Table of mean nearest-neighbour distance and transverse speed of sound for crystals of four elements

Calculations with CHGNet 0.3.0 in the chgnet package give the mean nearest-neighbour distance and transverse speed of sound of the 11 crystals of four elements listed below. The column of mean atomic masses is derived from the formulas rather than computed.

| crystal | structure | mean nearest-neighbour distance (Å) | transverse speed of sound (km/s) | mean atomic mass (u) |
|---|---|---|---|---|
| CsRbGeF6 | F-43m | 2.143 | 1.127 | 45 |
| CsScMo2O8 | P-3m1 | 1.949 | 1.848 | 41 |
| AlCoAgO3 | Imm2 | 1.990 | 1.913 | 40 |
| Hf2TiNbO8 | P2 | 2.008 | 1.938 | 52 |
| Mn2InBiO6 | R3 | 2.052 | 2.123 | 53 |
| WSn3Pb3O12 | R3 | 2.094 | 2.190 | 71 |
| BaZrFe2O6 | R3 | 2.075 | 2.476 | 44 |
| AlFe2BiO6 | R3 | 1.998 | 2.612 | 44 |
| Mg2CrSeO8 | Amm2 | 1.734 | 2.771 | 26 |
| Sr4MnCuO6 | C2/m | 2.135 | 2.795 | 47 |
| Sr2VAlO6 | Fm-3m | 2.076 | 3.824 | 35 |

The transverse speed of sound ranges from 1.127 km/s for CsRbGeF6 to 3.824 km/s for Sr2VAlO6. For these crystals, the transverse speed of sound and the mean atomic mass appear unrelated. For the transverse speed of sound, the mean is 2.783 km/s over the 3 crystals that contain aluminium and 2.159 km/s over all others. With almost equal transverse speeds of sound (2.771 km/s and 2.795 km/s), Mg2CrSeO8 and Sr4MnCuO6 still differ clearly in mean atomic mass, at 26 u and 47 u.